## The Fermi velocity and density of states near the Fermi level of crystals with the rock-salt structure as calculated

I used FLEUR MaX-R8.1 with WC to calculate the Fermi velocity and density of states near the Fermi level of 11 crystals with the rock-salt structure. The table collects the results. For the structures I relied on a prior relaxation with PBE. The mean atomic mass is listed for reference and follows from the formula alone.

| crystal | mean Fermi velocity (×10⁵ m/s) | mean atomic mass (u) | DOS within 0.2 eV of the Fermi level (states/eV per atom) |
|---|---|---|---|
| YBi | 7.0 | 148.94 | 0.152 |
| HoSe | 0.3 | 121.95 | 8.512 |
| InTe | 9.3 | 121.21 | 0.503 |
| InSe | 8.3 | 96.90 | 0.513 |
| HfN | 10.7 | 96.25 | 0.312 |
| ZrN | 10.1 | 52.62 | 0.338 |
| NbC | 8.0 | 52.46 | 0.370 |
| TiP | 5.0 | 39.42 | 0.659 |
| VN | 4.3 | 32.47 | 0.875 |
| TiN | 7.1 | 30.94 | 0.422 |
| VH | 3.0 | 25.98 | 0.802 |

The Fermi velocity and the density of states near the Fermi level tend to move in opposite directions, with some exceptions. One deviation concerns InTe and YBi: with 9.3 ×10⁵ m/s against 7.0 ×10⁵ m/s, InTe has the higher Fermi velocity, yet its density of states near the Fermi level, 0.503 states/eV per atom, is higher than the 0.152 states/eV per atom of YBi. Compared with TiN, InSe is also out of line. Its Fermi velocity is higher (8.3 ×10⁵ m/s against 7.1 ×10⁵ m/s), whereas its density of states near the Fermi level is higher (0.513 states/eV per atom against 0.422 states/eV per atom).